For 12 crystals of two elements, the density and mean nearest-neighbour distance were calculated with MACE-MPA-0+D3(BJ) using MACE, and the results are given below. The mean atomic mass requires no calculation beyond the formula itself.

| crystal | structure | mean atomic mass (u) | density (g/cm³) | mean nearest-neighbour distance (Å) |
|---|---|---|---|---|
| LiH | rock salt | 3.97 | 0.889 | 1.95 |
| Nb2O5 | C2/c | 37.97 | 5.062 | 1.88 |
| GeSe2 | Ibam | 76.86 | 4.396 | 2.39 |
| ZnSe | R3m | 72.18 | 5.239 | 2.46 |
| CdBr2 | R-3m | 90.74 | 5.278 | 2.80 |
| GaTe | P-6m2 | 98.66 | 5.651 | 2.55 |
| H2S | P4_2nm | 11.36 | 1.316 | 1.37 |
| Na2Se | antifluorite | 41.65 | 2.733 | 2.91 |
| TiO2 | Pbca | 26.62 | 4.069 | 1.88 |
| SnS2 | Ibam | 60.94 | 3.569 | 2.44 |
| SiO2 | P6_322 | 20.03 | 2.116 | 1.62 |
| BeSe | zinc blende | 43.99 | 4.255 | 2.23 |

Most crystals with a higher mean atomic mass also show a larger mean nearest-neighbour distance, although the pattern is not strict. Against this tendency, GeSe2 combines a higher mean atomic mass than Na2Se (76.86 u against 41.65 u) with a mean nearest-neighbour distance that is smaller (2.39 Å against 2.91 Å). The tendency also fails for SiO2 relative to LiH: despite a higher mean atomic mass (20.03 u against 3.97 u), SiO2 shows a smaller mean nearest-neighbour distance, namely 1.62 Å against 1.95 Å. The mean nearest-neighbour distance ranges from 1.37 Å for H2S to 2.91 Å for Na2Se.